Calculated formation energy, mean nearest-neighbour distance and density for crystals with the rock-salt structure

This table holds the calculated formation energy, mean nearest-neighbour distance and density of 7 crystals with the rock-salt structure. The calculations were done in VASP at the SG4 level. The mean atomic mass in the table is not a calculated result. It follows directly from the formula.

```
crystal  mean atomic mass (u)  formation energy (eV/atom)  mean nearest-neighbour distance (Å)  density (g/cm³)
GaN                      41.9                       -0.14                               2.1083             7.42
GaP                      50.3                       -0.08                               2.5348             5.13
GaAs                     72.3                       -0.06                               2.6432             6.50
InS                      73.4                       -0.40                               2.7853             5.64
GaSb                     95.7                        0.01                               2.8376             6.96
ZnTe                     96.5                       -0.16                               2.8194             7.15
InSe                     96.9                       -0.42                               2.8950             6.63
```

Looking at the mean nearest-neighbour distance column, the values range from 2.1083 Å for GaN up to 2.8950 Å for InSe. On the whole, a larger mean nearest-neighbour distance tends to come with a higher mean atomic mass. This does not hold for GaSb and ZnTe. The mean nearest-neighbour distance of GaSb is larger (2.8376 Å against 2.8194 Å), but its mean atomic mass of 95.7 u is lower than the 96.5 u of ZnTe. Each step down the group in GaN 2.1083 Å, GaP 2.5348 Å, GaAs 2.6432 Å, GaSb 2.8376 Å gives a larger value of the mean nearest-neighbour distance.